Table of Debye temperature and mean nearest-neighbour distance for crystals that contain bismuth

With UPET 0.3.1, the Debye temperature and mean nearest-neighbour distance were computed at the PET-OMAD-S level for 10 crystals that contain bismuth, which are collected in the following table. The mean atomic mass is not a calculated result but follows directly from the chemical formula.

| crystal | structure | mean atomic mass (u) | elastic Debye temperature (K) | mean nearest-neighbour distance (Å) |
|---|---|---|---|---|
| Au2SnBi | P-6m2 | 180.4 | 147 | 2.8252 |
| Sr2Hf2Pb2Bi | Cc | 165.1 | 142 | 3.0124 |
| In2BiAs | I-42d | 128.4 | 173 | 2.7154 |
| Pd2BiAs | P-6m2 | 124.2 | 132 | 2.6808 |
| Ga3InBi3P | R3m | 122.7 | 173 | 2.5616 |
| BaMg2Bi2 | P-3m1 | 120.8 | 187 | 3.0700 |
| BiSe3 | P4/mmm | 111.5 | 180 | 2.7209 |
| Cu4BiSb3S8 | Pm | 67.8 | 268 | 2.3245 |
| Li2Mg2BiAs | P-4m2 | 57.7 | 294 | 2.7488 |
| BiVO4 | I4_1/a | 54.0 | 373 | 1.8402 |

The mean atomic mass and the Debye temperature largely run in opposite directions: the higher the Debye temperature, the lower the mean atomic mass in most cases. One deviation is found for Au2SnBi and Pd2BiAs. The Debye temperature is 147 K for Au2SnBi and 132 K for Pd2BiAs, while the mean atomic mass is 180.4 u and 124.2 u, so the mean atomic mass of Au2SnBi is higher despite its higher Debye temperature.